**Crystals of space group C2/m: transverse speed of sound, shear modulus and volume per atom**

The transverse speed of sound, shear modulus and volume per atom of 7 crystals of space group C2/m were calculated with PET-OMat-S in UPET and are tabulated below.

```
crystal     transverse speed of sound (km/s)  shear modulus (GPa)  volume per atom (Å³)
Cs3LaLu2S6                              2.15                23.19                  29.8
Fe2Ni2Mo                                2.73                66.95                  12.0
Al5Co2Ir3                               2.94                91.54                  13.0
HfTa4NbC4                               3.16               130.99                  13.2
Rh2Ru5                                  3.75               170.79                  13.9
HfV3O8                                  4.30               107.81                  10.9
Y3Sc4N7                                 5.09               129.49                  12.9
```

The transverse speed of sound ranges from 2.15 km/s for Cs3LaLu2S6 to 5.09 km/s for Y3Sc4N7. In most cases the transverse speed of sound is higher where the shear modulus is higher. The tendency does not hold for HfTa4NbC4 and HfV3O8: the shear modulus of HfTa4NbC4 is higher (130.99 GPa against 107.81 GPa), while its transverse speed of sound is lower (3.16 km/s against 4.30 km/s). The tendency likewise fails for Rh2Ru5 and Y3Sc4N7, since Rh2Ru5 combines the higher shear modulus, 170.79 GPa against 129.49 GPa, with a lower transverse speed of sound, 3.75 km/s against 5.09 km/s. The shear modulus of HfTa4NbC4 (130.99 GPa) is close to that of Y3Sc4N7 (129.49 GPa), while the transverse speed of sound is 3.16 km/s and 5.09 km/s respectively.